For 8 crystals of space group Fm-3m that contain gold, we calculated the density of states near the Fermi level, formation energy and lattice parameter a with PBEsol, using SIESTA 5.4.2, and the results are collected in the table below. The mean atomic mass listed here is fixed by the formula and is therefore not an outcome of the calculations.

```
crystal  mean atomic mass (u)  DOS within 0.2 eV of the Fermi level (states/eV per atom)  formation energy (eV/atom)  a (Å)
Li3Au                    54.4                                                        0.3                     -0.3580   6.19
CdAu3                   175.8                                                        0.3                     -0.1226   6.58
InAu3                   176.4                                                        0.3                     -0.1143   6.64
Au3Sn                   177.4                                                        0.2                     -0.0578   6.72
CuAu7                   180.3                                                        0.3                      0.0107   8.08
Au7Sn                   187.2                                                        0.3                     -0.0284   8.30
AuPt7                   195.3                                                        1.5                      0.0324   7.88
Au3Pb                   199.5                                                        0.2                      0.0351   6.83
```

Among these crystals, Au7Sn has the largest lattice parameter a at 8.30 Å, while Li3Au has the smallest at 6.19 Å. As a rule, though not without exceptions, a higher mean atomic mass goes along with a larger lattice parameter a in this set.

Compare Au3Pb with CuAu7. The mean atomic mass is higher for Au3Pb (199.5 u against 180.3 u), but the lattice parameter a of Au3Pb is smaller (6.83 Å against 8.08 Å). With an almost equal mean atomic mass, 177.4 u for Au3Sn and 180.3 u for CuAu7, the two crystals still differ clearly in their lattice parameter a: 6.72 Å against 8.08 Å.